Table of point defects in crystals that contain zirconium with substitution energy and maximum atomic spin moment

The table lists the substitution energy and maximum atomic spin moment of 6 point defects in crystals that contain zirconium. All values were calculated with PBE in Quantum ESPRESSO 7.5.

| crystal | crystal structure | defect | substitution energy (eV) | max. spin moment of an atom (μB) |
|---|---|---|---|---|
| ZrHf3O8 | Pmm2 | N-doped, cell of 24 atoms | 5.532 | 0.52 |
| Zr2TiGeO8 | Pmmm | N-doped, cell of 36 atoms | 4.372 | 0.66 |
| Zr3VN4 | Pm-3m | Mo-doped, cell of 32 atoms | 1.458 | 1.70 |
| ZrTi2VC4 | Pmmm | Mn-doped, cell of 32 atoms | 1.681 | 2.15 |
| ZrWC | P3m1 | Mn-doped, cell of 27 atoms | 1.432 | 2.46 |
| ZrFe2PbO6 | R3 | Ca-doped, cell of 40 atoms | −4.403 | 3.57 |

N-doped ZrHf3O8 has the highest substitution energy, with 5.532 eV. Ca-doped ZrFe2PbO6 has the lowest, with −4.403 eV. Compare the maximum atomic spin moment with the substitution energy. Where the maximum atomic spin moment is larger, the substitution energy tends to be lower. An exception is Mn-doped ZrTi2VC4. Its maximum atomic spin moment of 2.15 μB is larger than the 1.70 μB of Mo-doped Zr3VN4. Its substitution energy of 1.681 eV is higher than the 1.458 eV of Mo-doped Zr3VN4. All defects here carry no charge. The atoms that are added or removed are exchanged with the pure elements.